The table holds calculated density and volume per atom for 14 crystals that contain arsenic. The method was PBE+D3, and the program was CP2K.

```
crystal      structure  density (g/cm³)  volume per atom (Å³)
CdAs2           I4_122              5.7                25.445
In4Sb2AsP           Pm              5.3                31.587
AlGa3As2N2        Cmm2              5.2                16.637
Li4ZnCd3As4      P-43m              5.1                19.631
Ga3In2As4P         R3m              5.1                25.073
Zn3AsP           P-6m2              5.0                19.985
CdSiAs2          I-42d              5.0                24.053
Ga3InAs3P           Pm              5.0                24.116
AlGa4InAs6        C222              5.0                24.181
Ga3AsP2           Imm2              4.5                21.443
Al3GaAs2N2         R3m              4.2                16.121
Al5In2As5P2        R3m              4.0                23.962
AlSbAsP           P3m1              3.9                27.248
Rb6BiAs         P4/mmm              3.9                42.673
```

Compare the density with the volume per atom. No clear pattern appears. We use one rule. Divide the mean atomic mass in u by the volume per atom in Å³. Then multiply by 1.6605. The result is the density in g/cm³. 3 crystals in the table contain cadmium. Their mean density is 5.3 g/cm³. The other crystals have a mean density of 4.6 g/cm³.